## Band gaps of crystals that contain nitrogen

This table covers 16 crystals that contain nitrogen. Its columns give the band gaps, computed with HSE06@PBE using GPAW 26.7.0. The atoms were not relaxed in these runs. That step had been done before, with PBE. The mean atomic mass is not a calculated result. It follows directly from the formula.

```
crystal	band gap (eV)	mean atomic mass (u)
LiNO3 (R3m)	4.66	13.79
Al2BN3 (P3m1)	4.34	17.80
YAl4BN6 (P3m1)	3.84	24.31
ZrSi2Ge3N8 (Pm)	3.48	34.10
Ga3AlN4 (Pmc2_1)	3.47	36.52
Li6Br3N (I4/m)	3.36	29.54
Al2InN3 (Cmc2_1)	3.31	35.13
SiGe5N8 (R-3m)	3.26	35.95
YAl3Ga2N6 (P3m1)	3.22	32.78
YGaInN3 (Cc)	2.62	52.58
Zr5SiN8 (I-4)	2.50	42.59
SiGe4SnN8 (C2/m)	2.39	39.24
Al3GaIn4N8 (Cm)	1.73	45.13
B3P2N (P3m1)	1.29	18.06
Sn3N4 (P31c)	1.17	58.88
LaYN2 (C2/m)	1.02	63.96
```

In the table, LiNO3 has the largest band gap. That value is 4.66 eV. At the other end sits LaYN2, with 1.02 eV. Put the mean atomic mass next to the band gap. Where the mean atomic mass is higher, the band gap is mostly smaller. Ga3AlN4 and B3P2N break the pattern. The mean atomic mass of Ga3AlN4 is higher: 36.52 u against 18.06 u. But its band gap is larger: 3.47 eV against 1.29 eV. Compare Al2BN3 and B3P2N. Their mean atomic mass is nearly the same, 17.80 u and 18.06 u. Their band gap is clearly different, 4.34 eV and 1.29 eV.